**Computed band gaps for crystals of space group Pnma**

Calculations with PBE in FLEUR MaX-R8.1 supply the band gaps of 8 crystals of space group Pnma, which the following table sets side by side. All calculations start from crystal structures that PBEsol has already relaxed. The mean atomic mass is simple arithmetic on the formula, not an output of the calculations.

| crystal | band gap (eV) | mean atomic mass (u) |
|---|---|---|
| SrCaSi | 0.402 | 51.9 |
| MoGe2 | 0.000 | 80.4 |
| NbP | 0.000 | 61.9 |
| NbIrSi | 0.000 | 104.4 |
| LiMgP | 1.528 | 20.7 |
| SrCaGe | 0.432 | 66.8 |
| LiMgAs | 1.359 | 35.4 |
| LiMgN | 2.378 | 15.1 |

Sort the crystals by band gap, and their mean atomic masses mostly run the other way. With a band gap of 0.432 eV, SrCaGe outranks SrCaSi at 0.402 eV. Its mean atomic mass, however, comes out higher: 66.8 u for SrCaGe against 51.9 u for SrCaSi.

The mean band gap reaches 1.755 eV in the 3 crystals that contain magnesium and 0.167 eV in the remaining crystals. The band gap drops steadily down the group, as the series LiMgN 2.378 eV, LiMgP 1.528 eV, LiMgAs 1.359 eV shows.